Computed lattice parameter c, volume per atom and minimum direct gap for a set of crystals of space group P2_1/m

For 8 crystals of space group P2_1/m, the lattice parameter c, volume per atom and minimum direct gap were calculated with HSE06+D3 in VASP 6.6.1. The values are given below.

| crystal | c (Å) | volume per atom (Å³) | minimum direct gap (eV) |
|---|---|---|---|
| ZrS3 | 9.16 | 21.1 | 2.04 |
| HfS3 | 9.13 | 20.6 | 1.98 |
| TiS3 | 8.90 | 18.5 | 1.08 |
| SnH9C3Cl | 6.91 | 12.1 | 6.06 |
| SnH9C3Br | 6.90 | 12.8 | 5.72 |
| SnH9C3I | 6.89 | 14.2 | 5.24 |
| GeH9C3Cl | 6.64 | 11.4 | 6.82 |
| SiH9C3Cl | 6.56 | 11.2 | 7.24 |

Of all entries, the lattice parameter c is largest for ZrS3, at 9.16 Å, and smallest for SiH9C3Cl, at 6.56 Å. Crystals with a larger volume per atom mostly have a larger lattice parameter c as well. An exception is SnH9C3I: its volume per atom is larger than that of SnH9C3Cl (14.2 Å³ against 12.1 Å³), yet its lattice parameter c is smaller (6.89 Å against 6.91 Å). Mean lattice parameter c: 9.06 Å for the 3 crystals that contain sulfur, 6.78 Å for all others.